The surface energy and mean nearest-neighbour distance of 18 films that contain silicon were determined by SevenNet-l3i5 calculations in SevenNet and are presented below.

```
crystal	crystal structure	film	surface energy (J/m²)	mean nearest-neighbour distance (Å)
TaMoSi2Ge2(100)	C2/m	8.1 Å	0.90	2.6456
TiSi(010)	Cmmm	8.4 Å	1.23	2.6368
HfSi(100)	Pnma	6.9 Å	2.28	2.5744
La2NiSi3(11-20)	P-6m2	8.1 Å	0.93	2.5652
TiMoSi4(110)	F222	4.0 Å	1.50	2.5571
YVSi2(010)	Pmc2_1	5.4 Å	1.33	2.5546
ZrPtSi(010)	Pnma	7.8 Å	1.77	2.5395
VSi2(0001)	P6_422	6.4 Å	1.99	2.5385
CrSi2(0001)	P6_222	8.4 Å	1.35	2.4439
MnCo2Si(110)	Heusler	7.9 Å	1.81	2.3836
ZrNi2Si2(100)	I4/mmm	7.5 Å	1.72	2.3710
FePdSi4(11-20)	R-3m	5.6 Å	1.43	2.2956
CoNiSiGe(010)	Pmc2_1	11.6 Å	1.66	2.2874
NbSiC2(11-20)	R3m	6.4 Å	1.72	1.9003
TiSiC2(11-20)	R3m	6.3 Å	1.71	1.8819
SnSiO4(010)	Cmmm	6.4 Å	0.95	1.8637
ZrSiN2F2(010)	Fdd2	7.4 Å	0.91	1.7434
SiO2(010)	Cc	4.4 Å	0.55	1.6402
```

The highest surface energy in the table, 2.28 J/m², belongs to HfSi(100), and the lowest, 0.55 J/m², to SiO2(010). No consistent trend connects the mean nearest-neighbour distance with the surface energy in the present data. Although La2NiSi3(11-20) and ZrPtSi(010) have nearly the same mean nearest-neighbour distance (2.5652 Å and 2.5395 Å), their surface energy differs clearly, at 0.93 J/m² and 1.77 J/m².